Calculated lattice parameter c, band gap and volume per atom for crystals of space group Cmcm that contain sulfur

The lattice parameter c, band gap and volume per atom of 7 crystals of space group Cmcm that contain sulfur were computed in CP2K at the PBE level and are listed here.

| crystal | c (Å) | band gap (eV) | volume per atom (Å³) |
|---|---|---|---|
| CaIrS2O | 8.06 | 0.000 | 16.647 |
| LiZrCuS3 | 9.78 | 0.502 | 18.430 |
| ZrCuAgS3 | 9.84 | 0.529 | 18.841 |
| CaIrS3 | 8.82 | 0.000 | 18.863 |
| KZrCuS3 | 9.83 | 0.629 | 22.134 |
| ZrTlCuS3 | 9.82 | 0.630 | 22.241 |
| Ga2Tl2Te3S | 6.81 | 0.542 | 31.210 |

In most pairs, the crystal with the larger volume per atom also has the larger band gap. Compare CaIrS3 with LiZrCuS3: the volume per atom is 18.863 Å³ against 18.430 Å³, while the band gap is 0.000 eV against 0.502 eV, so CaIrS3 has the smaller band gap despite the larger volume per atom. ZrCuAgS3 and CaIrS3 have nearly the same volume per atom, 18.841 Å³ and 18.863 Å³, but clearly different band gaps: 0.529 eV and 0.000 eV.

PBE usually gives band gaps below the measured values. PBE typically overestimates volumes slightly. The densities are therefore slightly too low.